Calculations with PBEsol, run in Quantum ESPRESSO, gave the maximum gap near the Fermi level, substitution energy, change in volume per atom and distance to the site's neighbours of 7 point defects in crystals that contain strontium, which are listed in the table.

```
crystal	crystal structure	defect	max. gap near the Fermi level (eV)	substitution energy (eV)	change in volume (%)	mean distance to neighbours (Å)
SrTiO3	cubic perovskite	Ni-doped, cell of 35 atoms	1.13	7.862	-1.882	1.8844
BaSrTi2O6	I4mm	N-doped, cell of 40 atoms	1.20	5.215	0.220	1.9403
SrLaAlO4	I4mm	N-doped, cell of 35 atoms	2.26	5.600	0.617	2.0101
SrSnF4	R-3m	H-doped, cell of 24 atoms	2.66	4.429	-0.116	2.4453
Sr2ZrHfO6	I4/m	Ca-doped, cell of 30 atoms	3.97	0.307	-0.898	2.6669
Ba3SrNb2O9	P-3m1	La-doped, cell of 30 atoms	2.97	0.396	-1.197	2.8401
SrMgSe2	R-3m	Ag-doped, −1.5% biaxial strain in the (0001) plane, cell of 28 atoms	1.96	4.517	-1.051	2.8908
```

A larger distance to the site's neighbours tended to go with a lower substitution energy in this set. Against this tendency, Ag-doped SrMgSe2 had a larger distance to the site's neighbours than Ca-doped Sr2ZrHfO6 (2.8908 Å against 2.6669 Å) but a substitution energy that was higher (4.517 eV against 0.307 eV). Ag-doped SrMgSe2 gave the largest distance to the site's neighbours of all the crystals listed (2.8908 Å), and Ni-doped SrTiO3 gave the smallest distance to the site's neighbours (1.8844 Å). All defects were treated as neutral. Their energies were taken relative to the pure elements, with which the atoms were exchanged.